Surface energy and mean nearest-neighbour distance of films with (11-20) faces

The surface energy and mean nearest-neighbour distance shown here for 17 films with (11-20) faces were not measured but calculated, with PET-OMat-S as implemented in UPET.

```
crystal,crystal structure,film,surface energy (J/m²),mean nearest-neighbour distance (Å)
AlGaAsN(11-20),R3m,3.5 Å,0.130,1.9880
SnPbTeS(11-20),R3m,8.8 Å,0.168,2.7715
CdHgS2(11-20),R3m,4.1 Å,0.197,2.4839
AgAu(11-20),R-3m,8.8 Å,0.835,2.8439
AlB4As5(11-20),R3m,5.3 Å,1.003,2.0882
VN(11-20),wurtzite,8.9 Å,1.222,1.8803
MgZr(11-20),R-3m,6.1 Å,1.226,2.9300
AlCu(11-20),R-3m,9.6 Å,1.243,2.5626
Al3NiPt(11-20),P3m1,6.2 Å,1.433,2.4689
Pt(11-20),hcp,8.3 Å,1.741,2.6374
MoSiC2(11-20),P6_3mc,7.8 Å,1.871,1.8904
W2SiGe(11-20),P-6m2,7.8 Å,2.015,2.5246
MoN(11-20),P6_3/mmc,7.1 Å,2.082,2.0952
FeNi(11-20),WC type,7.6 Å,2.341,2.4285
Co3Ni2Ru(11-20),P3m1,6.3 Å,2.473,2.4102
WMoC(11-20),R3m,6.0 Å,2.978,2.0464
Ta2C(11-20),CdI2 type,6.2 Å,3.313,2.1265
```

The values in the table gave no indication that the surface energy depended on the mean nearest-neighbour distance in a systematic way. Averaged over the 3 crystals that contain carbon, the surface energy was 2.721 J/m², compared with 1.294 J/m² for the remaining crystals.